Listed below are the mean nearest-neighbour distance, transverse speed of sound, Young's modulus and bulk modulus of 12 crystals of three elements, as calculated using PET-OMat-S and the UPET 0.3.1 code.

```
crystal      structure  mean nearest-neighbour distance (Å)  transverse speed of sound (km/s)  Young's modulus (GPa)  bulk modulus (GPa)
CaAlIn            Imma                                3.087                              2.57                     67                  41
Pt2Bi3P           P2_1                                2.598                              1.44                     70                  89
Co3RhRu             Cm                                2.505                              3.23                    247                 109
LiTaO3             R3c                                1.956                              3.43                    208                 124
Al4CoNi3         Im-3m                                2.494                              3.38                    179                 159
TiPtSi    half-Heusler                                2.553                              2.84                    186                 163
Fe2Ni5Pt          Pmmm                                2.512                              2.95                    236                 173
TaCoSi2           Pmmm                                2.623                              2.11                    114                 176
Nb3IrSi4            Pm                                2.528                              2.67                    155                 187
Co2IrRu         P4/mmm                                2.585                              3.21                    352                 224
Hf5NbN6           C2/m                                2.234                              3.15                    328                 260
NiIrRu            I4mm                                2.615                              3.16                    375                 264
```

The largest mean nearest-neighbour distance in the table is that of CaAlIn, at 3.087 Å, whereas LiTaO3, at 1.956 Å, has the smallest. The data indicate an inverse tendency: where the transverse speed of sound is higher, the mean nearest-neighbour distance is mostly smaller. An exception is NiIrRu: its transverse speed of sound (3.16 km/s) is higher than that of Nb3IrSi4 (2.67 km/s), yet its mean nearest-neighbour distance (2.615 Å) is larger than that of Nb3IrSi4 (2.528 Å).